## Computed minimum optical phonon frequency and static permittivity of crystals that contain tin

For 11 crystals that contain tin, the minimum optical phonon frequency and static permittivity listed in the table are results of calculations carried out with VASP 6.6.1 at the LDA level.

| crystal | min. optical phonon at Γ (cm⁻¹) | static relative permittivity |
|---|---|---|
| SnSiO4 (Pc) | 50.3 | 7.5 |
| SnS2 (I-42d) | 59.9 | 12.2 |
| SiGeSnN4 (P2_1/m) | 83.2 | 10.7 |
| SnO2 (P3_221) | 106.2 | 10.3 |
| SnO2 (P3_121) | 106.3 | 10.3 |
| HfSnO4 (Cmmm) | 117.7 | 16.3 |
| Ba2TiSnO6 (Fm-3m) | 129.3 | 27.0 |
| SnSiO4 (Cmmm) | 134.5 | 12.2 |
| SnO2 (Pbcn) | 138.8 | 12.4 |
| HfPtSn (half-Heusler) | 157.1 | 19.6 |
| Li2MoSnO6 (R-3) | 159.8 | 27.9 |

Of the crystals in the table, Li2MoSnO6 has the highest minimum optical phonon frequency, at 159.8 cm⁻¹, while SnSiO4 (Pc) has the lowest, at 50.3 cm⁻¹. The data suggest that the minimum optical phonon frequency is generally higher in crystals whose static permittivity is higher. A counterexample is provided by SnS2, whose static permittivity is higher than that of SnO2 (P3_121) (12.2 against 10.3) while its minimum optical phonon frequency is lower (59.9 cm⁻¹ against 106.3 cm⁻¹). Whether all of these crystals can be made is not something calculations of this kind can settle, and some of them exist only on paper.